**Calculated density of states near the Fermi level and distance to the site's neighbours of point defects in crystals that contain silicon**

Using PBEsol in VASP 6.6.1, we obtained the density of states near the Fermi level and distance to the site's neighbours of 10 point defects in crystals that contain silicon. The table shows them.

| crystal | crystal structure | defect | DOS within 0.4 eV of the Fermi level (states/eV per atom) | mean distance to neighbours (Å) |
|---|---|---|---|---|
| Si2GeC | P6_3mc | B-doped, cell of 32 atoms | 0.15 | 2.04 |
| NbSiC2 | P6_3mc | Sc-doped, cell of 32 atoms | 0.36 | 2.15 |
| CoNiSi4 | R-3m | Cu-doped, cell of 24 atoms | 0.20 | 2.38 |
| Si3Sn2 | R3m | 16.7% P | 0.34 | 2.49 |
| Ni2Si | Pnma | 12.5% Au | 0.43 | 2.65 |
| CoRuSi2 | P4/mmm | Ge-doped, cell of 32 atoms | 0.48 | 2.68 |
| PdPtIr2Si4 | Pm | 25% In | 0.28 | 2.72 |
| W2Mo2Si5Ge3 | Amm2 | 25% Sn | 0.36 | 2.77 |
| TiTaSi2 | P-6m2 | Ga-doped, cell of 36 atoms | 0.50 | 2.79 |
| Zr6Co4Si5Ge | Cm | 16.7% Sc | 0.74 | 3.05 |

For distance to the site's neighbours, Zr6Co4Si5Ge with 16.7% Sc stands at the top with 3.05 Å. B-doped Si2GeC stands at the bottom with 2.04 Å. The distance to the site's neighbours largely follows the density of states near the Fermi level. Crystals with a higher density of states near the Fermi level mostly show a larger distance to the site's neighbours. Compare Sc-doped NbSiC2 with PdPtIr2Si4 with 25% In. The density of states near the Fermi level of Sc-doped NbSiC2 is higher, at 0.36 states/eV per atom against 0.28 states/eV per atom. But its distance to the site's neighbours is smaller, at 2.15 Å against 2.72 Å.